For 9 crystals of space group P4mm that contain sulfur, the minimum optical phonon frequency and lattice parameter a were calculated with PBEsol in VASP and are given in the table.

| crystal | min. optical phonon at Γ (cm⁻¹) | a (Å) |
|---|---|---|
| WSO6 | −164.1 | 4.849 |
| Li2Mg2CS | −134.8 | 3.993 |
| Sr2Au2SeSF2 | −102.5 | 4.085 |
| Mg2Ag2CS | −74.8 | 4.083 |
| Mg2ZnCdS4 | −48.4 | 3.687 |
| Na2Mg2CS | 54.1 | 4.083 |
| Sr2Cu2SeSF2 | 67.1 | 3.960 |
| BaSrCu2S2F2 | 69.6 | 3.969 |
| TiPbSO2 | 107.6 | 3.800 |

Minimum optical phonon frequency ranges from −164.1 cm⁻¹ for WSO6 to 107.6 cm⁻¹ for TiPbSO2. Lattice parameter a and minimum optical phonon frequency tend to move in opposite directions in this table. An exception: BaSrCu2S2F2, with lattice parameter a 3.969 Å, has a minimum optical phonon frequency of 69.6 cm⁻¹, while Mg2ZnCdS4, with lattice parameter a 3.687 Å, has −48.4 cm⁻¹. So BaSrCu2S2F2 has the larger lattice parameter a, but its minimum optical phonon frequency is higher. Nearly equal lattice parameter a does not mean nearly equal minimum optical phonon frequency. For Li2Mg2CS and BaSrCu2S2F2 the lattice parameter a is 3.993 Å and 3.969 Å, the minimum optical phonon frequency −134.8 cm⁻¹ and 69.6 cm⁻¹.

Negative entries in the phonon table denote imaginary frequencies. An imaginary frequency shows that the structure is not stable in this form. Caution: not every crystal here is known to be makeable, and some exist only on paper.